# Calculated change in volume per atom, distance to the site's neighbours and substitution energy of zirconium-doped crystals

Below are 8 zirconium-doped crystals with their change in volume per atom, distance to the site's neighbours and substitution energy. All values were calculated with PET-MAD-S 1.6 in UPET.

| crystal | crystal structure | defect | change in volume (%) | mean distance to neighbours (Å) | substitution energy (eV) |
|---|---|---|---|---|---|
| TiTa2NbC4 | R3m | Zr-doped, cell of 32 atoms | 1.6 | 2.28 | 0.22 |
| Ti2In5 | P4/mbm | Zr-doped, cell of 28 atoms | 1.4 | 3.05 | −0.40 |
| HfTa2C3 | Immm | Zr-doped, cell of 30 atoms | 1.2 | 2.31 | −0.73 |
| NbMoN2 | P3m1 | Zr-doped, cell of 32 atoms | 1.1 | 2.31 | −0.98 |
| HfTiCN | R3m | Zr-doped, cell of 28 atoms | 0.3 | 2.27 | 0.17 |
| YInN2 | P4/mmm | Zr-doped, cell of 32 atoms | 0.0 | 2.28 | −4.68 |
| YSc2In2N5 | R3m | Zr-doped, cell of 40 atoms | −0.6 | 2.26 | −0.49 |
| CaCu5 | P6/mmm | Zr-doped, cell of 36 atoms | −1.4 | 3.06 | 0.50 |

I can't see any clear relation between distance to the site's neighbours and change in volume per atom in this table. All defects here are neutral, with energies given for exchange of atoms with the pure elements.